Calculated change in volume per atom and distance to the site's neighbours for point defects in crystals that contain carbon

Calculations with SevenNet-l3i5 in SevenNet provide the change in volume per atom and distance to the site's neighbours of the 15 point defects in crystals that contain carbon compiled below.

| crystal | crystal structure | defect | change in volume (%) | mean distance to neighbours (Å) |
|---|---|---|---|---|
| Ta4VC5 | R-3m | 20% P | 8.373 | 2.5921 |
| Na2MgC2O6 | R-3 | P-doped, cell of 44 atoms | 5.803 | 1.7663 |
| Zr4CN3 | C2/m | 16.7% S | 4.868 | 2.4656 |
| Ti2CN | R-3m | F-doped, cell of 28 atoms | 1.369 | 2.2850 |
| Ti2Ta2NbC5 | R3m | 25% Hf | 1.081 | 2.2835 |
| Ta2NbWC4 | P3m1 | Zr-doped, cell of 32 atoms | 0.901 | 2.3164 |
| Ti2Mo2SiC3 | P6_3/mmc | 8.33% Hf | 0.837 | 2.2582 |
| Si2GeSnC2 | P3m1 | 25% Ga | 0.286 | 2.5853 |
| HfC | P6_3mc | B-doped, cell of 32 atoms | 0.254 | 2.3758 |
| GeC | P6_3mc | 6.25% N, −2% biaxial strain in the (0001) plane | 0.202 | 1.9970 |
| Ge7C | P-43m | N-doped, cell of 32 atoms | -0.038 | 2.0313 |
| SnC | zinc blende | 25% N | -0.209 | 2.2137 |
| HfTa2C3 | P-3m1 | N-doped, cell of 24 atoms | -0.452 | 2.2900 |
| Si5SnC6 | P3m1 | N-doped, cell of 36 atoms | -0.501 | 1.9446 |
| Si3Ge3C2 | P3m1 | Al-doped, cell of 32 atoms | -1.080 | 2.3771 |

Among the entries, the largest distance to the site's neighbours belongs to Ta4VC5 with 20% P, at 2.5921 Å, and the smallest to P-doped Na2MgC2O6, at 1.7663 Å. In this set, change in volume per atom and distance to the site's neighbours do not appear to be related in any clear way.